### Worked example: formation energy, density and volume per atom for crystals of space group I422

Below are 11 crystals of space group I422. Their formation energy, density and volume per atom were computed at the PET-OMat-S level with UPET 0.3.1. The mean atomic masses require no calculation. They are taken from the formulas.

| crystal | formation energy (eV/atom) | density (g/cm³) | mean atomic mass (u) | volume per atom (Å³) |
|---|---|---|---|---|
| CuPt4Ir | 0.24 | 18.42 | 172.68 | 15.57 |
| NiHgPb4 | 0.11 | 11.44 | 181.35 | 26.31 |
| Co4BC | 0.08 | 8.38 | 43.09 | 8.54 |
| AuRhPb4 | -0.05 | 12.65 | 188.11 | 24.68 |
| In4CuAu | -0.08 | 9.13 | 119.97 | 21.82 |
| InTl3S4 | -0.18 | 6.53 | 107.03 | 27.23 |
| Ga4CuIr | -0.23 | 9.28 | 89.11 | 15.94 |
| Al4CuPt | -0.43 | 6.44 | 61.09 | 15.75 |
| V2Se8I | -0.44 | 4.75 | 78.23 | 27.35 |
| Ta2Se8I | -0.55 | 5.95 | 101.87 | 28.41 |
| Nb2Se8I | -0.56 | 4.97 | 85.86 | 28.66 |

Compare any two crystals in the table. In most cases, the one with the higher formation energy has the smaller volume per atom. An example against the trend is NiHgPb4 compared with Al4CuPt. With 0.11 eV/atom against -0.43 eV/atom, NiHgPb4 has the higher formation energy. Its volume per atom, however, is larger: 26.31 Å³ against 15.75 Å³. The mean volume per atom depends on the group. It is 28.14 Å³ for the 3 crystals that contain selenium. It is 19.48 Å³ for those that do not.